Ionisation energy, mean nearest-neighbour distance, electron affinity and surface energy across a set of films that contain selenium

Listed below are ionisation energy, mean nearest-neighbour distance, electron affinity and surface energy of 13 films that contain selenium. Every value was calculated with r2SCAN using the unnamed code.

```
crystal            crystal structure    film  ionisation energy (eV)  mean nearest-neighbour distance (Å)  electron affinity (eV)  surface energy (J/m²)
SnPb2Se3(100)                   Immm   8.5 Å                    4.63                               2.7968                    3.45                    0.2
PbSe2(100)                    I4/mcm   6.4 Å                    5.04                               2.6008                    4.91                    0.4
Pb2SeS(110)                     P2/m  11.0 Å                    4.95                               2.8003                    3.96                    0.4
CdSe(110)                zinc blende   6.6 Å                    5.88                               2.6040                    4.00                    0.4
ZnHgSe2(100)                  Pna2_1   7.2 Å                    5.77                               2.4429                    4.37                    0.2
InCdAgSe3(010)                    Cm   6.4 Å                    5.69                               2.5677                    4.22                    0.4
Rb2Se(110)              antifluorite  17.2 Å                    3.48                               3.4277                    1.49                    0.2
MgZnSeS(11-20)                  P3m1   8.1 Å                    6.40                               2.3613                    3.19                    0.4
Zn3Hg2SeS4(11-20)                R3m   7.9 Å                    6.06                               2.3568                    4.32                    0.3
ZnAl4As4Se(11-20)                R3m   8.0 Å                    5.67                               2.4085                    4.02                    0.8
MgZnSe2(10-10)                  R-3m   7.7 Å                    5.26                               2.4522                    4.49                    0.7
PdSe2(001)                      Pa-3   6.3 Å                    5.29                               2.4667                    5.22                    0.2
Hg2SeS(11-20)                   P3m1   8.5 Å                    5.68                               2.5113                    4.62                    0.2
```

Looking at the ionisation energy alone, the range runs from 3.48 eV for Rb2Se(110) to 6.40 eV for MgZnSeS(11-20). On the whole, the crystals with a larger mean nearest-neighbour distance are those with a lower ionisation energy, with some exceptions. Compare CdSe(110) with MgZnSe2(10-10): CdSe(110) has the larger mean nearest-neighbour distance, 2.6040 Å against 2.4522 Å, and still its ionisation energy (5.88 eV) is higher than that of MgZnSe2(10-10) (5.26 eV).